This table contains mean nearest-neighbour distance and ionisation energy of 11 films that contain copper, computed at the r2SCAN level with VASP.

\begin{tabular}{lrrrr}
\hline
crystal & crystal structure & film & mean nearest-neighbour distance (Å) & ionisation energy (eV) \\
\hline
CuPN2(110) & I-42d & 6.2 Å & 1.70 & 5.7 \\
Na2CuF4(010) & P2\_1/c & 9.2 Å & 2.00 & 5.6 \\
GaCuSe2(110) & I-42d & 5.9 Å & 2.36 & 5.5 \\
Cu2HgI4(101) & I-42m & 5.4 Å & 2.55 & 5.5 \\
CuBr(110) & zinc blende & 6.1 Å & 2.37 & 5.4 \\
ScCuTe2(11-20) & P3m1 & 4.2 Å & 2.62 & 5.3 \\
InCuSe2(110) & I-42d & 8.2 Å & 2.42 & 5.2 \\
CuRhO2(11-20) & R-3m & 9.2 Å & 1.87 & 4.7 \\
Cu2S(001) & P4\_32\_12 & 10.4 Å & 2.23 & 4.6 \\
CuSi2N3(110) & Cmc2\_1 & 14.2 Å & 1.74 & 4.6 \\
Sr4CoCuN4(100) & C2/m & 12.4 Å & 2.09 & 1.9 \\
\hline
\end{tabular}

Across the table, the ionisation energy shows no clear dependence on the mean nearest-neighbour distance. The largest mean nearest-neighbour distance in the table is found for ScCuTe2(11-20) (2.62 Å), the smallest for CuPN2(110) (1.70 Å).